# Calculated maximum gap near the Fermi level and substitution energy of point defects in crystals that contain oxygen

The table lists maximum gap near the Fermi level and substitution energy for 11 point defects in crystals that contain oxygen. All values were calculated with r2SCAN in VASP 6.6.1.

| crystal | crystal structure | defect | max. gap near the Fermi level (eV) | substitution energy (eV) |
|---|---|---|---|---|
| YVO4 | I4_1/amd | Ge-doped, cell of 36 atoms | 3.214 | 5.566 |
| La2O3 | Ia-3 | Y-doped, cell of 40 atoms | 3.818 | −0.260 |
| BaSr2Ti3O9 | P-3m1 | Nb-doped, cell of 30 atoms | 2.431 | 1.239 |
| WO3 | P4/nmm | Te-doped, cell of 32 atoms | 1.342 | 5.684 |
| CaCdC2O6 | R-3 | Lu-doped, cell of 40 atoms | 3.791 | 1.117 |
| Ge2SnO6 | C2/c | Bi-doped, cell of 36 atoms | 2.000 | 2.795 |
| BiFeO3 | R3c | Pt-doped, cell of 40 atoms | 1.100 | 3.876 |
| Ba2NbGaO6 | P4/mmm | F-doped, cell of 40 atoms | 1.238 | −0.871 |
| Ca2Nb2O7 | Fd-3m | Sn-doped, cell of 44 atoms | 2.673 | 5.225 |
| Sr2Ti3O8 | C2/m | In-doped, cell of 26 atoms | 2.320 | 7.123 |
| Mg2Al3GaO8 | R-3m | Ge-doped, cell of 28 atoms | 3.516 | 6.522 |

Across these crystals, knowing the maximum gap near the Fermi level says little about the substitution energy. Substitution energy ranges from −0.871 eV for F-doped Ba2NbGaO6 up to 7.123 eV for In-doped Sr2Ti3O8. Each defect is neutral, and atoms added or removed are exchanged with the pure elements.